## Calculated outward shift of the neighbours and maximum shift of a host atom for scandium vacancies

Here we turn to 15 scandium vacancies. Their outward shift of the neighbours and maximum shift of a host atom, as calculated with r2SCAN in VASP, are listed in the table that follows.

```
crystal	crystal structure	defect	mean outward shift of neighbours (Å)	max. shift of a host atom (Å)
Sc5Si3	P6_3/mcm	Sc vacancy (8-fold site), cell of 31 atoms	0.000	0.16
Sc2GeTe4	I-4m2	Sc vacancy (site 1 of 2), cell of 34 atoms	0.062	0.12
Sc5AlN6	P2/m	Sc vacancy (site 2 of 3), cell of 23 atoms	0.095	0.11
Sc3AlN4	R-3m	Sc vacancy (site 1 of 2), cell of 31 atoms	0.111	0.11
YScAlInN4	P2/m	Sc vacancy, cell of 31 atoms	0.115	0.14
Sc7AlN8	P2/m	Sc vacancy (site 2 of 5), cell of 31 atoms	0.118	0.12
ScN	rock salt	Sc vacancy, cell of 31 atoms	0.128	0.13
Sc4AlN5	I4/m	Sc vacancy, cell of 29 atoms	0.129	0.21
YSc2N3	C2/m	Sc vacancy (site 1 of 2), cell of 23 atoms	0.146	0.16
Y2Sc3InN6	C2/m	Sc vacancy (site 1 of 2), cell of 23 atoms	0.160	0.17
Sc2InN3	I4/mmm	Sc vacancy, cell of 29 atoms	0.164	0.19
ScInN2	R-3m	Sc vacancy, cell of 27 atoms	0.167	0.17
YSc5N6	P2/m	Sc vacancy (site 1 of 3), cell of 23 atoms	0.170	0.19
YSc4N5	C2/m	Sc vacancy (site 2 of 2), cell of 29 atoms	0.173	0.21
Y2Sc2InN5	R3m	Sc vacancy (site 1 of 2), cell of 29 atoms	0.176	0.18
```

A similar outward shift of the neighbours does not guarantee a similar maximum shift of a host atom. For the Sc vacancy in ScN and the Sc vacancy in Sc4AlN5 the outward shift of the neighbours is 0.128 Å and 0.129 Å, but the maximum shift of a host atom is 0.13 Å and 0.21 Å. The table suggests that the maximum shift of a host atom generally follows the outward shift of the neighbours: crystals whose outward shift of the neighbours is larger mostly have a maximum shift of a host atom that is larger too. The Sc vacancy in Sc7AlN8 is one case that doesn't fit. Its outward shift of the neighbours of 0.118 Å is larger than the 0.000 Å of the Sc vacancy in Sc5Si3. Its maximum shift of a host atom of 0.12 Å is smaller than the 0.16 Å of the Sc vacancy in Sc5Si3.